### Point defects in crystals that contain magnesium: change in volume per atom, distance to the site's neighbours and maximum gap near the Fermi level

For 9 point defects in crystals that contain magnesium we give the change in volume per atom, distance to the site's neighbours and maximum gap near the Fermi level. All values were computed with HISS using the unnamed code.

```
crystal    crystal structure                      defect  change in volume (%)  mean distance to neighbours (Å)  max. gap near the Fermi level (eV)
Mg2SiO4                P-3m1  Ga-doped, cell of 42 atoms                  1.26                            1.827                                 6.2
MgAl2O4                 Cmcm  Co-doped, cell of 70 atoms                  0.52                            1.974                                 4.2
Mg3Nb6O11              P-3m1  Ta-doped, cell of 40 atoms                  0.05                            2.101                                 1.6
La2MgGeO6                R-3  Bi-doped, cell of 70 atoms                  2.98                            2.125                                 3.2
MgWO4                   P2/c  Se-doped, cell of 24 atoms                 12.90                            2.271                                 3.4
Mg3BN3                P4/mmm   P-doped, cell of 56 atoms                  3.82                            2.358                                 1.3
MgSe             zinc blende   S-doped, cell of 54 atoms                 -0.55                            2.477                                 4.1
MgHgS2                    Cm  Cd-doped, cell of 32 atoms                  0.71                            2.527                                 2.4
MgHg3Te4               I-42m  Cd-doped, cell of 32 atoms                  0.03                            2.823                                 1.2
```

- Ga-doped Mg2SiO4 has the largest maximum gap near the Fermi level in the table (6.2 eV) and Cd-doped MgHg3Te4 the smallest (1.2 eV).
- Where the maximum gap near the Fermi level is larger, the distance to the site's neighbours is mostly smaller.
- Compare S-doped MgSe with Ta-doped Mg3Nb6O11: the maximum gap near the Fermi level is 4.1 eV and 1.6 eV respectively, so S-doped MgSe has the larger maximum gap near the Fermi level, yet its distance to the site's neighbours is larger (2.477 Å against 2.101 Å).
- Splitting the table, the 5 crystals that contain oxygen average 3.7 eV in maximum gap near the Fermi level, while the others average 2.2 eV.